Table of band gap and volume per atom for crystals that contain oxygen

For 16 crystals that contain oxygen, band gap and volume per atom were computed using PBE in VASP, and the results are collected below.

| crystal | structure | band gap (eV) | volume per atom (Å³) |
|---|---|---|---|
| GaO | zinc blende | 0.000 | 14.3 |
| FeI3O9 | P6_3 | 0.799 | 15.7 |
| YAgO2 | R-3m | 1.110 | 14.6 |
| K2WO4 | spinel | 4.774 | 18.5 |
| RbPH2O4 | P2_1/m | 5.037 | 14.0 |
| TlCuO | Cmme | 0.000 | 21.0 |
| HfWO4 | I-4m2 | 0.000 | 12.8 |
| HfTaNbVO8 | Cmm2 | 0.000 | 12.0 |
| La3Al2GaO9 | P-3m1 | 3.439 | 11.4 |
| Sr2CaWO6 | Fm-3m | 2.780 | 14.5 |
| Li3InO2 | R-3m | 0.875 | 15.7 |
| Cs2Al2S3O | R-3m | 2.324 | 28.6 |
| Ca2TiSnO6 | I4/m | 2.919 | 12.2 |
| Bi2SO2 | I4/mmm | 0.810 | 18.2 |
| HfTi2TaO8 | Pmmm | 0.000 | 11.6 |
| Sr2CuO4 | I4/mmm | 0.000 | 13.5 |

Here the volume per atom gives no useful hint about the band gap. At 28.6 Å³, the volume per atom of Cs2Al2S3O is the largest in the set, while La3Al2GaO9 sits at the bottom with 11.4 Å³.

With PBE, calculated band gaps usually come out smaller than measured values.